## Table of formation energy and mean nearest-neighbour distance for crystals that contain arsenic

This table covers 13 crystals that contain arsenic. For each of them it gives the formation energy and mean nearest-neighbour distance. The values come from PET-OMAD-S calculations run in UPET.

```
crystal,formation energy (eV/atom),mean nearest-neighbour distance (Å)
K10Au2As3P (P3m1),-0.4098,2.96
GaIn7As8 (Pmm2),-0.2040,2.59
Hg3AsP (P-6m2),0.2327,2.59
Ga3In2SbAs4 (I-4m2),-0.2017,2.54
Cd2Sn2AsP3 (C2),-0.0867,2.54
Al2In2SbAs2P (Pmm2),-0.2453,2.50
CuAsSe2 (P-4m2),0.0201,2.46
Al4GaAs4P (R3m),-0.4292,2.43
Ga4As3P (R3m),-0.3281,2.41
Ga5As2P3 (R3m),-0.3586,2.38
Ga7As3P4 (R3m),-0.3561,2.37
AlGa3AsP3 (R3m),-0.4107,2.37
In2B3As2P3 (R3m),0.0567,2.14
```

The formation energy ranges from -0.4292 eV/atom for Al4GaAs4P to 0.2327 eV/atom for Hg3AsP. Sorting the crystals by formation energy does not put them in any clear order of mean nearest-neighbour distance. Split the table into the 7 crystals that contain gallium and the others. The mean formation energy is -0.3269 eV/atom in the first group. It is -0.0721 eV/atom in the second.

The results do not establish that all of these crystals can be made. Several may exist only on paper.